Calculated density, formation energy, minimum direct gap and volume per atom of crystals that contain hydrogen

Calculations were carried out with VASP 6.6.1 at the revTPSS level for 7 crystals that contain hydrogen. The density, formation energy, minimum direct gap and volume per atom obtained are listed below.

```
crystal    structure  density (g/cm³)  formation energy (eV/atom)  minimum direct gap (eV)  volume per atom (Å³)
Na2HCl          R-3m             1.84                      -1.034                      4.6                  18.6
Cs2AlInH6      Fm-3m             4.15                      -0.149                      1.7                  16.6
Cs2NaAlH6      Fm-3m             3.45                      -0.331                      3.3                  15.5
Cs2AlAgH6      Fm-3m             4.65                      -0.096                      0.7                  14.5
AgHF2           R-3m             4.30                      -1.106                      1.7                  14.2
CaH2        fluorite             1.76                      -0.653                      3.6                  13.3
NaHF2           R-3m             2.13                      -2.149                      7.5                  12.1
```

The extremes of the minimum direct gap are given by NaHF2 with 7.5 eV at the upper end and by Cs2AlAgH6 with 0.7 eV at the lower end. The minimum direct gap and the density are found to change in opposite directions in most cases. Not every pair fits. For NaHF2 the minimum direct gap is 7.5 eV and the density is 2.13 g/cm³. For CaH2 they are 3.6 eV and 1.76 g/cm³. The density of NaHF2 is higher, although its minimum direct gap is larger. The 3 crystals that contain sodium have a mean minimum direct gap of 5.1 eV, while the mean for the others is 1.9 eV.